Volume per atom and effective electron mass calculated for crystals that contain fluorine

Using the unnamed code, the volume per atom and effective electron mass of the 8 crystals that contain fluorine collected in this table were computed with r2SCAN.

| crystal | structure | volume per atom (Å³) | electron mass (mₑ) |
|---|---|---|---|
| Cs3AlF6 | Fm-3m | 19.9 | 0.440 |
| Nb2Ag2N3F3 | C2 | 13.0 | 1.626 |
| LaH2F | P6/mmm | 17.6 | 1.630 |
| RbBF4 | Cmcm | 18.0 | 0.630 |
| La2BiClF2 | P4mm | 22.8 | 0.272 |
| Sr2CdSe2F2 | P-4m2 | 22.3 | 0.296 |
| La4N3F3 | P2/m | 17.7 | 0.660 |
| CsKF2 | P4/mmm | 23.7 | 0.489 |

Crystals with a larger effective electron mass tend to have a smaller volume per atom. One deviation concerns CsKF2 and Sr2CdSe2F2, where the effective electron mass is larger for CsKF2 (0.489 mₑ, compared with 0.296 mₑ for Sr2CdSe2F2) but the volume per atom of CsKF2 (23.7 Å³) is larger than that of Sr2CdSe2F2 (22.3 Å³). A similar effective electron mass does not guarantee a similar volume per atom: Nb2Ag2N3F3 and LaH2F have 1.626 mₑ and 1.630 mₑ, respectively, but 13.0 Å³ and 17.6 Å³. With 1.630 mₑ, LaH2F shows the largest effective electron mass in the table, while the smallest effective electron mass, 0.272 mₑ, belongs to La2BiClF2.